Comparing minimum direct gap, electron affinity and ionisation energy across sheets that contain sulfur

The table gives calculated values for 6 sheets that contain sulfur. It shows the minimum direct gap, electron affinity and ionisation energy. We used r2SCAN in VASP for all of them. The structures used here come from an earlier relaxation with rev-vdW-DF2.

```
crystal	form	minimum direct gap (eV)	electron affinity (eV)	ionisation energy (eV)
Sc2Ge2S5	2 layers	1.2	4.97	6.13
ZrSeS	2 layers	1.5	5.26	6.17
GeS	2 layers	1.7	3.42	5.13
MoS2	single layer	1.9	4.26	6.12
WS2	5 layers	1.9	4.10	5.33
GeSnS3	single layer	2.1	3.70	5.81
```

ZrSeS has the highest ionisation energy in the table, at 6.17 eV. GeS has the lowest ionisation energy, at 5.13 eV. The ionisation energy and the electron affinity tend to rise together. A crystal with a higher ionisation energy usually has a larger electron affinity too. An exception is GeSnS3. Its ionisation energy is higher than that of WS2, at 5.81 eV against 5.33 eV. Its electron affinity is smaller, though, at 3.70 eV against 4.10 eV.